### Point defects in crystals that contain platinum: outward shift of the neighbours, density of states near the Fermi level and maximum shift of a host atom

The table lists the outward shift of the neighbours, density of states near the Fermi level and maximum shift of a host atom of 12 point defects in crystals that contain platinum, calculated with r2SCAN+D3(BJ) in VASP.

| crystal | crystal structure | defect | mean outward shift of neighbours (Å) | DOS within 0.4 eV of the Fermi level (states/eV per atom) | max. shift of a host atom (Å) |
|---|---|---|---|---|---|
| PtTeSe | P-3m1 | Se vacancy, cell of 23 atoms | 0.121 | 0.34 | 0.26 |
| PtPBr | P3m1 | P vacancy, cell of 26 atoms | 0.115 | 0.34 | 0.29 |
| Zr2Pt3Se7S3 | P3m1 | Pt vacancy (site 1 of 3), cell of 44 atoms | 0.111 | 0.31 | 0.24 |
| Pt3TeSe5 | P3m1 | Pt vacancy (site 2 of 3), cell of 35 atoms | 0.092 | 0.31 | 0.32 |
| Pt2TeSe2S | P3m1 | Pt vacancy (next to 6 Se), cell of 23 atoms | -0.005 | 0.30 | 0.45 |
| Pt2Se3S | P3m1 | S vacancy, cell of 23 atoms | 0.084 | 0.27 | 0.19 |
| Pt5TeSe8S | P3m1 | Pt vacancy (site 2 of 5), cell of 44 atoms | 0.073 | 0.27 | 0.32 |
| PtSnSe4 | P-3m1 | Sn-on-Se antisite (next to 3 Pt), cell of 24 atoms | -0.001 | 0.26 | 0.20 |
| Pt3TeSe4S | Cm | Te-on-Se antisite (site 4 of 4), cell of 27 atoms | 0.008 | 0.21 | 0.04 |
| Pt3Se4S2 | P3m1 | S vacancy (site 1 of 2), cell of 35 atoms | 0.089 | 0.20 | 0.21 |
| ZrPtSe2S2 | P3m1 | Se-on-Pt antisite, cell of 24 atoms | 0.135 | 0.13 | 0.18 |
| PtSeS | P-3m1 | Se-on-S antisite, cell of 24 atoms | 0.036 | 0.12 | 0.09 |

Averaged over the 8 entries that contain sulfur, the density of states near the Fermi level is 0.23 states/eV per atom. For the rest it is 0.31 states/eV per atom. Crystals with a higher density of states near the Fermi level tend to have a larger maximum shift of a host atom as well. Despite a density of states near the Fermi level of 0.34 states/eV per atom, higher than the 0.30 states/eV per atom of the Pt vacancy in Pt2TeSe2S, the Se vacancy in PtTeSe has a maximum shift of a host atom of 0.26 Å, which is smaller than the 0.45 Å of the Pt vacancy in Pt2TeSe2S.